Here we collect calculated distance to the site's neighbours and change in volume per atom for 16 point defects in crystals that contain silicon. The calculations used PET-OMAD-S and were run in UPET 0.3.1.

| crystal | crystal structure | defect | mean distance to neighbours (Å) | change in volume (%) |
|---|---|---|---|---|
| NaAlSi | P4/nmm | Ga-doped, cell of 24 atoms | 2.5644 | 0.0 |
| Co3RhSi4 | R3 | Ag-doped, +1.6% biaxial strain in the (0001) plane, cell of 32 atoms | 2.6390 | 0.9 |
| Si5C | C2/m | Mg-doped, cell of 24 atoms | 2.6485 | -4.1 |
| Si4GeC5 | I-4 | Ga-doped, cell of 40 atoms | 2.0148 | 0.3 |
| Si2GeSn | P3m1 | Bi-doped, cell of 32 atoms | 2.7268 | 1.0 |
| SiGeC | C2/m | 25% Ga | 2.0051 | 0.3 |
| NiSi | Pnma | Fe-doped, cell of 32 atoms | 2.4501 | -0.1 |
| SiC | R3m | 14.3% B | 2.0028 | 2.9 |
| NiPdSi | P-62m | 16.7% Pt | 2.6376 | 0.2 |
| SiGe2Sn | R3m | Ga-doped, cell of 32 atoms | 2.4630 | -1.6 |
| BaPtSi3 | I4mm | Sr-doped, cell of 25 atoms | 3.3158 | -1.1 |
| Si2Sn | C2/m | 12.5% As | 2.6170 | -1.1 |
| Ti2PtIrSi4 | Pm | 25% Hf, +1.5% biaxial strain in the (100) plane | 2.8314 | 1.7 |
| Pt2Si3 | P6_3/mmc | As-doped, cell of 40 atoms | 2.6918 | 0.7 |
| Ni2PtIrSi4 | Pm | 25% Pd, −1% biaxial strain in the (100) plane | 2.6255 | 1.8 |
| WMo2Si6 | C222 | Ta-doped, cell of 36 atoms | 2.6323 | 0.6 |

Knowing the change in volume per atom of a crystal in this table tells you little about its distance to the site's neighbours. The distance to the site's neighbours ranges from 2.0028 Å for SiC with 14.3% B to 3.3158 Å for Sr-doped BaPtSi3.